Calculations with SG4 in VASP give the density and effective electron mass of the 10 crystals of three elements listed here.

```
crystal   structure  density (g/cm³)  electron mass (mₑ)
MgGeSb2       I-42d             4.57                0.04
MgCd4Te5        R3m             5.43                0.08
AlIn3O4        Amm2             5.40                0.19
Cd2GeO4       I-42d             5.95                0.22
Mg3BeC2       Pn-3m             2.50                0.25
Bi2TeO6        Cmce             8.85                0.45
Ba2MgO3       P-3m1             5.81                0.56
Ba2Cu2O3       C2/m             5.20                0.85
Al3InO4        Amm2             3.85                0.97
ScCuSe2       I-42d             4.70                1.01
```

Among these crystals, the density is highest for Bi2TeO6 and lowest for Mg3BeC2, at 8.85 g/cm³ and 2.50 g/cm³ respectively. There is no obvious connection here between the density and the effective electron mass.